# Crystals that contain potassium: density and mean nearest-neighbour distance from calculation

The table lists the calculated density and mean nearest-neighbour distance of 14 crystals that contain potassium, obtained at the MACE-MPA-0 level with MACE 0.3.16. No calculation was needed for the mean atomic mass, which followed from each formula.

| crystal | density (g/cm³) | mean nearest-neighbour distance (Å) | mean atomic mass (u) |
|---|---|---|---|
| KIn4 (I4/mmm) | 5.2 | 3.1378 | 99.7 |
| KAuO2 (Cmcm) | 5.3 | 2.2203 | 67.0 |
| K2SnPbCl6 (P4/mmm) | 2.9 | 3.0251 | 61.7 |
| KYHf2O6 (Amm2) | 6.9 | 2.1485 | 58.1 |
| KSbS2 (C2/c) | 3.0 | 2.6590 | 56.2 |
| KNa2AuO2 (I4mm) | 4.6 | 2.2183 | 52.3 |
| KLaRuSnO6 (F-43m) | 6.2 | 2.1711 | 49.4 |
| KNaSe (Pnma) | 2.7 | 3.0758 | 47.0 |
| K3BrCl2 (P-6m2) | 2.1 | 3.2463 | 44.7 |
| KTi2BiO6 (Fm-3m) | 6.1 | 2.1224 | 44.0 |
| KYO2 (R-3m) | 4.0 | 2.4543 | 40.0 |
| KNbSO2 (P4mm) | 3.3 | 2.2313 | 39.2 |
| K3NaCrCl6 (R-3m) | 2.0 | 2.7307 | 36.8 |
| KMnF3 (cubic perovskite) | 3.2 | 2.3154 | 30.2 |

Crystals with a higher density mostly had a smaller mean nearest-neighbour distance. A counterexample came from KIn4 and KSbS2: with 5.2 g/cm³ the density of KIn4 was higher than the 3.0 g/cm³ of KSbS2, but its mean nearest-neighbour distance of 3.1378 Å was larger than 2.6590 Å. Similar densities did not mean similar mean nearest-neighbour distances: KIn4 and KAuO2 had 5.2 g/cm³ and 5.3 g/cm³, but 3.1378 Å and 2.2203 Å. No crystal in the table exceeded the mean nearest-neighbour distance of K3BrCl2, which came to 3.2463 Å, and none fell below the 2.1224 Å of KTi2BiO6.